The table lists 13 films that contain barium together with their band gap and electron affinity. All values were calculated with PBE in VASP.

| crystal | crystal structure | film | band gap (eV) | electron affinity (eV) |
|---|---|---|---|---|
| BaGaCuP2(100) | I-4m2 | 7.9 Å | 0.271 | 3.37 |
| BaZnPF(100) | P4/nmm | 8.3 Å | 1.192 | 2.59 |
| BaF2(111) | fluorite | 18.0 Å | 6.096 | 1.12 |
| BaSe(110) | rock salt | 18.9 Å | 1.667 | 2.24 |
| BaCl2(110) | fluorite | 12.9 Å | 4.745 | 1.38 |
| Ba2CaMoO6(110) | Fm-3m | 12.0 Å | 2.069 | 2.86 |
| BaCuP(11-20) | P6_3/mmc | 8.5 Å | 0.491 | 2.39 |
| BaCd2Sb2(10-11) | P-3m1 | 11.2 Å | 0.461 | 3.31 |
| Ba2HfO4(001) | I4/mmm | 6.8 Å | 2.468 | 1.09 |
| BaCd2As2(10-11) | P-3m1 | 7.1 Å | 0.714 | 2.97 |
| Ba2ZnMoO6(110) | Fm-3m | 5.8 Å | 2.091 | 3.16 |
| BaCd2P2(10-11) | P-3m1 | 6.9 Å | 1.071 | 2.58 |
| BaI2(001) | Pnma | 21.7 Å | 3.528 | 2.28 |

Next we compare the electron affinity with the band gap. Crystals with a larger electron affinity mostly have a smaller band gap. An exception to the trend: Ba2ZnMoO6(110) has a larger electron affinity than BaCuP(11-20) (3.16 eV against 2.39 eV), but a larger band gap (2.091 eV against 0.491 eV). Split the table into two groups. The 3 crystals that contain cadmium have a mean electron affinity of 2.95 eV. The others have a mean of 2.25 eV.